### Crystals of space group P-3m1: calculated minimum direct gap and density

For 11 crystals of space group P-3m1, the minimum direct gap and density were calculated with vdW-DF-cx using SIESTA 5.4.2 and are given below. Mean atomic masses are obtained from the chemical formula, not from the calculations.

```
crystal   minimum direct gap (eV)  mean atomic mass (u)  density (g/cm³)
WMoTe4                      0.923                 131.7             8.61
Sc4GeTe7                    1.008                  95.5             5.52
WMoSe4                      1.290                  99.3             8.03
WMoS4                       1.541                  68.0             6.38
Y2O3                        4.568                  45.2             5.60
Al2TeSe                     1.465                  65.1             3.86
La2SeO2                     2.782                  77.8             6.30
AlIn2N3                     1.024                  49.8             7.23
Lu2SeO2                     2.307                  92.2             9.48
K2GeF6                      5.630                  29.4             3.34
K2SnF6                      4.835                  34.5             3.66
```

The density ranges from 3.34 g/cm³ for K2GeF6 to 9.48 g/cm³ for Lu2SeO2. In general, the mean atomic mass is higher where the density is higher. The tendency fails for AlIn2N3 and Sc4GeTe7. Although AlIn2N3 has the higher density, 7.23 g/cm³ against 5.52 g/cm³, its mean atomic mass of 49.8 u is lower than the 95.5 u of Sc4GeTe7. Despite heavier atoms, Sc4GeTe7 is less dense than AlIn2N3. The reason is the larger volume per atom in Sc4GeTe7: 28.71 Å³, against 11.44 Å³. Along WMoS4 6.38 g/cm³, WMoSe4 8.03 g/cm³, WMoTe4 8.61 g/cm³, where a single element moves down its group, the density grows at each step. With nearly equal density, 5.52 g/cm³ for Sc4GeTe7 and 5.60 g/cm³ for Y2O3, the two crystals still differ clearly in mean atomic mass, 95.5 u compared with 45.2 u. Crystals that contain molybdenum, 3 in this table, reach a mean density of 7.67 g/cm³. The remaining crystals have a mean of 5.62 g/cm³.